### Electron affinity, minimum direct gap and ionisation energy of sheets that contain selenium

This brief covers 7 sheets that contain selenium. Their electron affinity, minimum direct gap and ionisation energy were calculated with optB86b-vdW, run in VASP 6.6.1. Structures come from an earlier relaxation with rev-vdW-DF2.

```
crystal           form  electron affinity (eV)  minimum direct gap (eV)  ionisation energy (eV)
Ge2SeS    single layer                     3.4                    1.435                     4.8
ZrSn2Se6      2 layers                     5.8                    0.617                     6.0
PtSeS         3 layers                     5.0                    0.681                     5.3
ZrSe2     single layer                     5.3                    1.091                     5.7
GeSe          4 layers                     3.8                    0.876                     4.7
MoTeSe    single layer                     4.0                    1.171                     5.2
WTeSe         2 layers                     3.9                    1.096                     4.9
```

Where the minimum direct gap is larger, the electron affinity is mostly smaller. MoTeSe and GeSe run against this: MoTeSe has the larger minimum direct gap (1.171 eV against 0.876 eV), yet its electron affinity is larger, 4.0 eV against 3.8 eV. With minimum direct gap values of 1.091 eV and 1.096 eV, ZrSe2 and WTeSe are nearly matched, while their electron affinity values of 5.3 eV and 3.9 eV are not.